# Computed minimum direct gap, electron affinity and ionisation energy for films with (110) faces

The table we put together listed the minimum direct gap, electron affinity and ionisation energy of 17 films with (110) faces, all calculated with LAK in VASP 6.6.1. We did not relax the structures in these runs. That had been done beforehand with PBE.

```
crystal,crystal structure,film,minimum direct gap (eV),electron affinity (eV),ionisation energy (eV)
LaYSc2In2N6(110),–,"10 Å, La at the surface",0.9,2.209,3.03
PbS(110),rock salt,10.6 Å,0.5,4.098,4.53
MgO(110),rock salt,4.5 Å,1.7,3.038,4.72
MgSe(110),rock salt,5.8 Å,0.8,4.084,4.81
HfSiTe4(110),Cmc2_1,7.6 Å,0.6,4.219,4.81
AlSb(110),zinc blende,13.2 Å,1.7,3.935,5.02
CdTe(110),zinc blende,9.3 Å,1.8,3.686,5.53
HgSe(110),zinc blende,20.0 Å,0.2,5.308,5.54
InP(110),zinc blende,10.5 Å,1.7,3.921,5.59
AlAs(110),zinc blende,16.2 Å,2.2,4.061,5.68
GaP(110),zinc blende,9.7 Å,2.2,4.134,5.75
Mg2SO(110),P4/mmm,19.4 Å,3.9,1.986,5.86
GaN(110),zinc blende,8.0 Å,2.0,4.127,5.99
CdSe(110),zinc blende,8.8 Å,1.9,4.211,6.10
Cd3Se2S(110),Cmc2_1,8.5 Å,2.2,4.134,6.28
Ga3B2N5(110),–,"8 Å, B at the surface",1.9,4.834,6.33
Y2Si2SeO6(110),–,"11 Å, Se at the surface",4.6,2.454,6.82
```

The largest minimum direct gap in the table belonged to Y2Si2SeO6(110) (4.6 eV), and the smallest minimum direct gap belonged to HgSe(110) (0.2 eV). There was a rough trend: a larger minimum direct gap tended to come with a higher ionisation energy. An exception we marked was MgO(110). Its minimum direct gap of 1.7 eV was larger than the 0.2 eV of HgSe(110), but its ionisation energy of 4.72 eV came out lower than the 5.54 eV of HgSe(110). Among the 3 crystals that contain oxygen, the average minimum direct gap was 3.4 eV, against 1.5 eV among all the others.